For 7 crystals of three elements, the minimum direct gaps were calculated with r2SCAN+SOC using VASP. The results are given in the table below. Prior to these calculations, the structures were relaxed with LDA. The mean atomic mass was not calculated but followed directly from the formula of each crystal.

```
crystal                    minimum direct gap (eV)  mean atomic mass (u)
LiICl2 (R-3m)                                  2.3                    51
NaICl2 (R-3m)                                  2.4                    55
PbTiO3 (cubic perovskite)                      1.9                    61
PbZrO3 (cubic perovskite)                      2.6                    69
SnPbO3 (cubic perovskite)                      3.2                    75
CsICl2 (R-3m)                                  2.7                    83
HfPbO3 (cubic perovskite)                      2.7                    87
```

- With 3.2 eV, SnPbO3 showed the largest minimum direct gap of all entries. At the other end, the minimum direct gap of PbTiO3 was 1.9 eV.
- When the crystals were compared pairwise, the one with the higher mean atomic mass usually also had the larger minimum direct gap.
- For HfPbO3 and SnPbO3, the relation was reversed: HfPbO3 had the higher mean atomic mass (87 u, compared with 75 u), yet its minimum direct gap (2.7 eV) was smaller than that of SnPbO3 (3.2 eV).